Crystals of space group R3m: calculated mean nearest-neighbour distance, density, Fermi velocity and density of states near the Fermi level

This table gives the mean nearest-neighbour distance, density, Fermi velocity and density of states near the Fermi level for 10 crystals of space group R3m. The values come from calculations with PBE, done in CP2K.

```
crystal  mean nearest-neighbour distance (Å)  density (g/cm³)  mean Fermi velocity (×10⁵ m/s)  DOS within 0.2 eV of the Fermi level (states/eV per atom)
ZnCoTeO                                 2.10              6.5                             2.1                                                       0.56
SnPbBiP                                 2.82              6.7                             7.3                                                       0.39
LuYBiP                                  2.89              8.0                             5.8                                                       0.28
CaSiGe                                  2.70              3.3                             4.4                                                       0.18
TaGe2Sb                                 2.68              8.6                             3.6                                                       0.65
Ti2CN                                   2.01              4.0                             3.9                                                       0.42
LuYBiAs                                 2.96              8.3                             6.7                                                       0.18
HgSnBi2                                 2.95              7.5                             5.3                                                       0.27
Hf2CN                                   2.13             10.5                             5.3                                                       0.32
Au2PCl                                  2.37              8.3                             5.3                                                       0.32
```

Of all crystals in the table, LuYBiAs has the largest mean nearest-neighbour distance, at 2.96 Å. The smallest mean nearest-neighbour distance belongs to Ti2CN, at 2.01 Å. The Fermi velocity and the mean nearest-neighbour distance tend to rise together. Where the Fermi velocity is higher, the mean nearest-neighbour distance is mostly larger too. Compare SnPbBiP with HgSnBi2. The Fermi velocity is higher for SnPbBiP (7.3 ×10⁵ m/s) than for HgSnBi2 (5.3 ×10⁵ m/s). Still, the mean nearest-neighbour distance of SnPbBiP is smaller, at 2.82 Å against 2.95 Å.